For this exercise I calculated the band gap and effective electron mass of 11 crystals of three elements with LDA, running GPAW 26.7.0 with local orbitals, and collected the results in the table below. Before these calculations, I relaxed the crystal structures with a different method, PBEsol. The mean atomic mass in the table is not a result of the calculations. It follows from the formula alone.

| crystal | mean atomic mass (u) | band gap (eV) | electron mass (mₑ) |
|---|---|---|---|
| HfGeO4 (Cmmm) | 52.52 | 1.310 | 0.355 |
| BeHgS2 (P3m1) | 68.43 | 0.645 | 0.122 |
| LiIO3 (P6_3) | 36.37 | 3.121 | 0.676 |
| ZrGeO4 (Cmmm) | 37.98 | 1.070 | 0.372 |
| Si2GeO6 (C2) | 24.98 | 4.746 | 0.984 |
| GaInP2 (Pmn2_1) | 61.62 | 0.893 | 0.070 |
| Si3SnO8 (C2/m) | 27.58 | 3.086 | 0.376 |
| SiGeO4 (Cmmm) | 27.45 | 2.791 | 0.356 |
| TiGeO4 (Cmmm) | 30.75 | 1.029 | 0.542 |
| Ge3SnO8 (C2/m) | 38.72 | 0.933 | 0.196 |
| MgGeS3 (R-3) | 38.62 | 0.796 | 0.518 |

Crystals with a larger band gap mostly have a lower mean atomic mass. Compare HfGeO4 with TiGeO4: with band gap values of 1.310 eV and 1.029 eV, the band gap of HfGeO4 is larger. Its mean atomic mass, however, is higher, at 52.52 u against 30.75 u. If I take only the 3 crystals that contain silicon, the mean band gap is 3.541 eV. Without them it is 1.225 eV.